# Crystals of two elements and their mean nearest-neighbour distance, shear modulus, longitudinal speed of sound and Debye temperature

The following table contains calculated mean nearest-neighbour distance, shear modulus, longitudinal speed of sound and Debye temperature for 12 crystals of two elements. All calculations used PET-MAD-S 1.6 and were run in UPET.

| crystal | mean nearest-neighbour distance (Å) | shear modulus (GPa) | longitudinal speed of sound (km/s) | elastic Debye temperature (K) |
|---|---|---|---|---|
| NaBr (NiAs type) | 3.01 | 10 | 3.3 | 196 |
| Al3Te4 (Fd-3m) | 2.72 | 23 | 4.1 | 236 |
| Zn2Ge (antifluorite) | 2.59 | 24 | 4.0 | 252 |
| LiGa2 (P6/mmm) | 2.63 | 27 | 4.2 | 306 |
| TiO2 (P3_221) | 1.81 | 15 | 6.5 | 324 |
| CuIr3 (Cu3Au type) | 2.69 | 109 | 4.6 | 331 |
| V3Pd2 (I4/mmm) | 2.58 | 54 | 5.2 | 347 |
| Ta2C (CdI2 type) | 2.19 | 124 | 5.2 | 398 |
| RuAs4 (P2_1/c) | 2.44 | 73 | 5.6 | 400 |
| LuN (rock salt) | 2.36 | 151 | 5.5 | 493 |
| Sc4C3 (R-3m) | 2.19 | 56 | 7.7 | 551 |
| NbN (I4_1md) | 2.22 | 213 | 8.5 | 760 |

Across the table, the mean nearest-neighbour distance is largest for NaBr (3.01 Å) and smallest for TiO2 (1.81 Å). Crystals with a higher longitudinal speed of sound generally have a smaller mean nearest-neighbour distance, although the trend is not without exceptions. RuAs4 and Ta2C depart from this trend: RuAs4 has the higher longitudinal speed of sound (5.6 km/s against 5.2 km/s), yet its mean nearest-neighbour distance is larger (2.44 Å against 2.19 Å).